This table covers 8 crystals that contain tin. For each crystal it gives the elastic constant C13 and elastic constant C44. The values come from calculations with r2SCAN in VASP.

| crystal | structure | C13 (GPa) | C44 (GPa) |
|---|---|---|---|
| KSn2AsBr2 | P-6m2 | 23.3 | 17 |
| GeSn | P-3m1 | 27.9 | 25 |
| SiSn | P-6m2 | 22.8 | 32 |
| BeSnSb2 | I-42d | 34.2 | 42 |
| SiGe2Sn | P-4m2 | 44.3 | 57 |
| CaSnO3 | R-3 | 82.0 | 61 |
| Si5GeSn2 | P-42m | 49.5 | 63 |
| RuSn2 | I4/mcm | 86.3 | 65 |

No crystal in the table has an elastic constant C13 above that of RuSn2, which is 86.3 GPa. No crystal has one below that of SiSn, which is 22.8 GPa. Crystals with a higher elastic constant C44 mostly have a higher elastic constant C13 as well. An exception is SiSn. Its elastic constant C44 of 32 GPa is higher than the 17 GPa of KSn2AsBr2. Its elastic constant C13 of 22.8 GPa is lower than the 23.3 GPa of KSn2AsBr2.